**Summary of densities for crystals that contain lead**

The table below gives the calculated densities of 9 crystals that contain lead, obtained with PBEsol in VASP. The mean atomic mass column is derived from the formula and is not a result of the runs. Some of these crystals exist only on paper, and calculations of this sort do not show which of them can be made.

```
crystal    structure  density (g/cm³)  mean atomic mass (u)
BaPtPb         P-6m2             10.1                179.87
SnPbTeSe          Pm              7.3                133.12
ZnPbAsI         Pmm2              5.9                118.60
BaSr2PbO      P4/mmm              6.2                107.15
Cd3PbS4          R3m              5.2                 84.08
ScTaPb2S6      Fm-3m              6.1                 83.27
Ce2SnPbO6         R3              7.2                 70.21
BaTi2PbS6     P4/mmm              5.0                 63.26
Ti2SiPbO6       P4mm              5.4                 42.70
```

The density ranges from 5.0 g/cm³ for BaTi2PbS6 to 10.1 g/cm³ for BaPtPb. On the whole, the density is higher where the mean atomic mass is higher. Compare ZnPbAsI and Ce2SnPbO6: 118.60 u against 70.21 u for the mean atomic mass, but 5.9 g/cm³ against 7.2 g/cm³ for the density, so the density of ZnPbAsI is lower despite its higher mean atomic mass. With a volume per atom of 33.337 Å³ against 16.206 Å³ for Ce2SnPbO6, ZnPbAsI ends up less dense even though its atoms are heavier. The mean density is 5.4 g/cm³ for the 3 crystals that contain sulfur and 7.0 g/cm³ for the others.